Each row of the table is one of 10 films with (100) faces that contain nitrogen. The columns give the density of states near the Fermi level and work function. These are results of PBE calculations in VASP.

| crystal | crystal structure | film | DOS within 0.2 eV of the Fermi level (states/eV per atom) | work function (eV) |
|---|---|---|---|---|
| VWN2(100) | Imm2 | 4.2 Å | 0.921 | 4.1 |
| WMoN2(100) | Imm2 | 4.3 Å | 0.692 | 4.2 |
| Ti4NbN5(100) | I4/m | 6.8 Å | 0.500 | 3.0 |
| TiVW2N2(100) | Imm2 | 4.2 Å | 0.846 | 3.8 |
| ZrHfCN(100) | Pmn2_1 | 6.4 Å | 0.525 | 3.6 |
| Hf3Ti2N5(100) | C2/m | 9.1 Å | 0.470 | 4.1 |
| Ti3MoN2(100) | Imm2 | 6.3 Å | 0.793 | 3.6 |
| ScCu2IN2(100) | I-4m2 | 6.1 Å | 0.544 | 5.3 |
| Ba2Ca3N10(100) | – | 9 Å, Ba at the surface | 0.619 | 1.6 |
| SrN2(100) | I4/mmm | 13.5 Å | 0.622 | 2.2 |

Sort the crystals by density of states near the Fermi level. The work function then follows no clear trend.